The table holds 9 crystals that contain aluminium. It lists their density and volume per atom. SevenNet 0.13.0 was used to compute these with SevenNet-0. The column for mean atomic mass needs no calculation. It follows directly from the formula.

| crystal | structure | density (g/cm³) | volume per atom (Å³) | mean atomic mass (u) |
|---|---|---|---|---|
| BaZrAl2O6 | Imm2 | 5.595 | 11.234 | 37.9 |
| Al4GaAsP4 | R3m | 2.930 | 21.336 | 37.6 |
| Y3Al2N5 | Immm | 5.167 | 12.557 | 39.1 |
| Al5Sb2As3 | Imm2 | 3.871 | 25.875 | 60.3 |
| VMnZnAl9 | P-6m2 | 3.693 | 15.517 | 34.5 |
| AlCuF4 | R-3m | 4.287 | 10.752 | 27.8 |
| AlCu | Pmma | 5.645 | 13.315 | 45.3 |
| MgAl5 | C2/m | 2.533 | 17.399 | 26.5 |
| NaAlPt3 | P6/mmm | 12.050 | 17.507 | 127.0 |

Crystals with a higher mean atomic mass mostly have a higher density as well. This is a tendency, not a strict rule. Compare Al5Sb2As3 with BaZrAl2O6. The mean atomic mass is higher for Al5Sb2As3, at 60.3 u against 37.9 u. The density of Al5Sb2As3, 3.871 g/cm³, is nevertheless lower than that of BaZrAl2O6, 5.595 g/cm³. The heavier atoms of Al5Sb2As3 would raise its density. The larger volume per atom lowers it more. That volume is 25.875 Å³, compared with 11.234 Å³ for BaZrAl2O6. Since density is mean atomic mass over volume per atom, Al5Sb2As3 ends up less dense than BaZrAl2O6.